**Computed net spin moment per atom, mean nearest-neighbour distance and degree of spin polarisation near the Fermi level of selected crystals that contain vanadium**

I calculated the net spin moment per atom, mean nearest-neighbour distance and degree of spin polarisation near the Fermi level for 11 crystals that contain vanadium with LDA, using CP2K, and list the results below.

```
crystal	net moment per atom (μB)	mean nearest-neighbour distance (Å)	degree of spin polarisation (%)
VSe (rock salt)	1.30	2.57	81.3
VMoTe2Se2 (P3m1)	0.12	2.55	32.4
VO2 (P4_2/mnm)	0.31	1.88	65.0
VO2 (rutile)	0.32	1.89	66.6
VCuSeS (Pmm2)	0.50	2.27	98.9
VFe2Si (Heusler)	0.19	2.39	77.7
VBiTe4 (P-6m2)	0.13	2.91	26.0
VS (rock salt)	0.68	2.38	35.6
VMoSe2S2 (P-6m2)	0.11	2.42	4.7
VGe2SbTe5 (P3m1)	0.23	2.83	90.3
VAsSe4 (P-6m2)	0.13	2.55	17.9
```

As a rule, a larger net spin moment per atom goes with a higher degree of spin polarisation near the Fermi level in this table, with some exceptions. The tendency does not hold for VS and VGe2SbTe5. Although VS has the larger net spin moment per atom, 0.68 μB compared with 0.23 μB, its degree of spin polarisation near the Fermi level of 35.6 % is lower than the 90.3 % of VGe2SbTe5. The net spin moment per atom is largest for VSe and smallest for VMoSe2S2.

These results say nothing about whether each crystal can actually be made. Some of them exist only on paper.